Calculated density, formation energy and volume per atom of crystals of space group P3m1

Here we look at 9 crystals of space group P3m1. Their density, formation energy and volume per atom were calculated with PET-MAD-S 1.6, using UPET 0.3.1, and are collected in the table. The mean atomic mass in the table is simply derived from the formula of each crystal. The calculations say nothing about whether each of these crystals can be made. Some of them exist only on paper so far.

| crystal | density (g/cm³) | mean atomic mass (u) | formation energy (eV/atom) | volume per atom (Å³) |
|---|---|---|---|---|
| ZnSiN2 | 4.835 | 30.37 | -0.68 | 10.431 |
| GePb2C | 8.193 | 124.76 | 0.98 | 25.285 |
| MgCdHgTe3 | 5.723 | 120.02 | -0.63 | 34.824 |
| TiTa | 10.582 | 114.41 | 0.13 | 17.953 |
| MgCdHgSe3 | 5.612 | 95.70 | -0.83 | 28.316 |
| Al5In3N8 | 5.002 | 36.96 | -0.96 | 12.271 |
| CdSiP2 | 3.834 | 50.61 | -0.06 | 21.921 |
| Si4Ge3C | 3.860 | 42.78 | 0.28 | 18.402 |
| Nb5MoC3N3 | 8.104 | 53.21 | -0.82 | 10.902 |

On the whole, a higher mean atomic mass goes with a higher density in this table. A case that runs against it is CdSiP2, whose mean atomic mass of 50.61 u exceeds the 30.37 u of ZnSiN2, while its density of 3.834 g/cm³ is lower than the value for ZnSiN2, 4.835 g/cm³. The volume per atom of CdSiP2 is 21.921 Å³, compared with 10.431 Å³ for ZnSiN2. This difference outweighs the heavier atoms of CdSiP2, and it explains why CdSiP2 is the less dense crystal. The highest density in the table is that of TiTa, at 10.582 g/cm³. At the other end stands CdSiP2, with 3.834 g/cm³.